**Computed mean nearest-neighbour distance, band gap and effective electron mass for crystals of three elements**

The entries in the table are the mean nearest-neighbour distance, band gap and effective electron mass of 16 crystals of three elements, computed with WC in GPAW.

| crystal | structure | mean nearest-neighbour distance (Å) | band gap (eV) | electron mass (mₑ) |
|---|---|---|---|---|
| LaScO3 | P3m1 | 2.179 | 3.53 | 1.02 |
| LuScO3 | P3m1 | 2.144 | 3.58 | 1.00 |
| SnSiO4 | I-4 | 1.690 | 3.35 | 0.61 |
| BSbO4 | I-4 | 1.542 | 2.86 | 0.59 |
| LuAgS2 | R-3m | 2.692 | 1.86 | 0.57 |
| Si5CN8 | F-43m | 1.728 | 1.94 | 0.46 |
| Si5SnC6 | P31m | 1.907 | 2.33 | 0.39 |
| Ca2MgTe3 | P-3m1 | 3.059 | 1.52 | 0.37 |
| LuGaO3 | R-3c | 2.016 | 3.47 | 0.37 |
| ScGaO3 | P6_3/mmc | 1.984 | 2.62 | 0.36 |
| Mg3AsP | P3m1 | 2.624 | 1.04 | 0.33 |
| Rb3BrO | Pm-3m | 2.956 | 0.46 | 0.30 |
| LiInO2 | I4_1/amd | 2.174 | 1.92 | 0.29 |
| MgCd2S3 | P3m1 | 2.483 | 1.47 | 0.16 |
| MgCd2Se3 | P3m1 | 2.602 | 0.92 | 0.09 |
| MgCd2Te3 | P3m1 | 2.795 | 1.04 | 0.09 |

On the whole, the band gap is larger where the effective electron mass is larger. LuAgS2 and ScGaO3 show that the rule can fail. The effective electron mass is larger for LuAgS2 (0.57 mₑ) than for ScGaO3 (0.36 mₑ), whereas the band gap is smaller for LuAgS2 (1.86 eV) than for ScGaO3 (2.62 eV). The mean effective electron mass is 0.79 mₑ for the 3 crystals that contain scandium and 0.36 mₑ for all other crystals in the table.